Here you find 10 crystals of three elements with their volume per atom, maximum zone-centre phonon frequency without LO shift and elastic constant C11, all calculated with PET-OMAD-S using UPET.

\begin{tabular}{lrrr}
\hline
crystal & volume per atom (Å³) & max. phonon at Γ, no LO shift (cm⁻¹) & C11 (GPa) \\
\hline
Hf2Nb3N5 (R-3m) & 10.82 & 579.1 & 465.0 \\
V2WP3 (P-62c) & 13.36 & 457.3 & 291.7 \\
Al3InP4 (R3m) & 21.62 & 451.4 & 135.0 \\
TaSi5Ge6 (P-4m2) & 21.78 & 399.3 & 122.5 \\
HgAl2Se4 (spinel) & 22.74 & 378.6 & 85.5 \\
Sc3GaPb (Pm-3m) & 24.98 & 351.1 & 158.2 \\
Na3SbS3 (R3c) & 22.47 & 326.4 & 54.4 \\
Ca2Mg3Si (R-3m) & 24.25 & 324.3 & 60.4 \\
RuWSi2 (Heusler) & 13.18 & 319.4 & 342.8 \\
ZnCdTe2 (P3m1) & 31.07 & 176.0 & 64.4 \\
\hline
\end{tabular}

Of all entries, Hf2Nb3N5 has the highest elastic constant C11, at 465.0 GPa, and Na3SbS3 the lowest, at 54.4 GPa. I see a tendency for volume per atom and elastic constant C11 to move in opposite directions, with some exceptions. Not every pair fits. The elastic constant C11 of Sc3GaPb is higher than that of Na3SbS3 (158.2 GPa against 54.4 GPa), although the volume per atom of Sc3GaPb is larger (24.98 Å³ against 22.47 Å³).